**Crystals of space group Pm, computed minimum optical phonon frequency, lattice parameter c and lattice parameter b**

Calculated values of minimum optical phonon frequency, lattice parameter c and lattice parameter b for 6 crystals of space group Pm follow. Method: rigid-ion Morse. Program: LAMMPS. The column of mean atomic mass comes from the chemical formula alone.

```
crystal    min. optical phonon at Γ (cm⁻¹)  mean atomic mass (u)  c (Å)  b (Å)
TiSi2GeO8                           112.03                  25.4  8.752  2.864
Si2GeSnO8                           −99.94                  31.3  8.834  2.929
SiGe2SnO8                          −126.77                  35.0  8.927  2.942
ZrSi2GeO8                          −161.31                  29.0  8.893  2.971
SiGeSn2O8                          −215.48                  38.8  9.092  3.037
CaZn3O4                              77.56                  37.5  6.005  3.331
```

The highest minimum optical phonon frequency belongs to TiSi2GeO8, at 112.03 cm⁻¹. The lowest minimum optical phonon frequency belongs to SiGeSn2O8, at −215.48 cm⁻¹. A higher minimum optical phonon frequency mostly goes with a smaller lattice parameter c in this table. One case against the trend: for TiSi2GeO8 the minimum optical phonon frequency is 112.03 cm⁻¹ and the lattice parameter c is 8.752 Å, for CaZn3O4 the minimum optical phonon frequency is 77.56 cm⁻¹ and the lattice parameter c is 6.005 Å. The higher minimum optical phonon frequency here comes with the larger lattice parameter c. The 3 crystals that contain tin have a mean minimum optical phonon frequency of −147.40 cm⁻¹, the others one of 9.43 cm⁻¹.

The table lists phonon frequencies, with imaginary ones written as negative numbers. A single imaginary frequency is enough to show that the structure is not stable in this form. Calculations of this kind say nothing about synthesis. Some of the crystals listed exist only on paper.